The table below gives the band gap, bulk modulus, density and mean nearest-neighbour distance of 6 crystals of space group Imm2, all calculated with PBE in CP2K.

```
crystal,band gap (eV),bulk modulus (GPa),density (g/cm³),mean nearest-neighbour distance (Å)
In3SbAs2,0.000,44,5.308,2.72
In3As2P,0.000,52,5.046,2.63
GaIn2AsP2,0.248,60,4.693,2.52
SiGe2,0.497,69,4.232,2.44
Al2InSb3,0.589,44,4.567,2.73
Al3SbAs2,1.235,60,3.789,2.52
```

On the whole, the density is lower where the band gap is larger. Compared with SiGe2, Al2InSb3 has the larger band gap (0.589 eV against 0.497 eV) and yet the higher density (4.567 g/cm³ against 4.232 g/cm³).

With PBE, calculated band gaps are generally smaller than those measured.